## Density of states near the Fermi level and distance to the site's neighbours across point defects in crystals that contain tin

For 8 point defects in crystals that contain tin, the table gives the density of states near the Fermi level and distance to the site's neighbours as calculated with PBEsol in the unnamed code.

| crystal | crystal structure | defect | DOS within 0.4 eV of the Fermi level (states/eV per atom) | mean distance to neighbours (Å) |
|---|---|---|---|---|
| Ti2Sn | P6_3/mmc | 6.25% Sb | 0.931 | 2.8983 |
| Ba5Sn3 | I4/mcm | In-doped, cell of 32 atoms | 0.717 | 3.7550 |
| CoSn2 | I4/mcm | Rh-doped, cell of 24 atoms | 0.521 | 2.7554 |
| NiAuSn6Bi2 | C2 | 16.7% In | 0.454 | 3.0379 |
| AuSn | NiAs type | Ru-doped, cell of 32 atoms | 0.370 | 2.7293 |
| MoSn3O8 | Cmmm | 3.12% P | 0.241 | 2.4110 |
| Si7Sn3 | R3m | 4.76% As | 0.132 | 2.5154 |
| Si2Ge7Sn | R3m | 16.7% Ga | 0.100 | 2.4479 |

The highest density of states near the Fermi level belongs to Ti2Sn with 6.25% Sb, with 0.931 states/eV per atom. At the other end, the density of states near the Fermi level of Si2Ge7Sn with 16.7% Ga is lowest, with 0.100 states/eV per atom. In most cases, the crystal with the larger distance to the site's neighbours also has the higher density of states near the Fermi level. Compared with Ti2Sn with 6.25% Sb, In-doped Ba5Sn3 has a larger distance to the site's neighbours (3.7550 Å against 2.8983 Å) but a lower density of states near the Fermi level (0.717 states/eV per atom against 0.931 states/eV per atom), contrary to the trend.